Calculated band gaps of crystals that contain lanthanum

The table below gives the band gaps of 10 crystals that contain lanthanum, which I calculated with PBE+rVV10L in VASP. All structures used here had first been relaxed with PBEsol. The mean atomic mass column comes from the formula alone, not from the calculations.

```
crystal           structure  band gap (eV)  mean atomic mass (u)
La2ScTiO6            P4/mmm           0.00                 46.66
La2ScRuO6            P4/mmm           0.00                 51.98
Ca2LaNbO6              Pmm2           2.23                 40.80
La2Ti2O7             Cmc2_1           2.82                 44.14
LaFeO3     cubic perovskite           0.00                 48.55
LaYSc2O6              I-42m           3.27                 41.37
KLaTi2O6              I-42m           1.97                 36.97
LaYScAlO6               I-4           3.54                 39.57
LaYAl2O6              I-42m           3.66                 37.78
LaFeO3                 R-3c           0.00                 48.55
```

The 3 crystals that contain yttrium have a mean band gap of 3.49 eV, against 1.00 eV for the others. I see a general tendency for the mean atomic mass to decrease as the band gap increases. LaYSc2O6 goes against this. Its band gap is larger than that of KLaTi2O6 (3.27 eV against 1.97 eV), yet its mean atomic mass is higher (41.37 u against 36.97 u).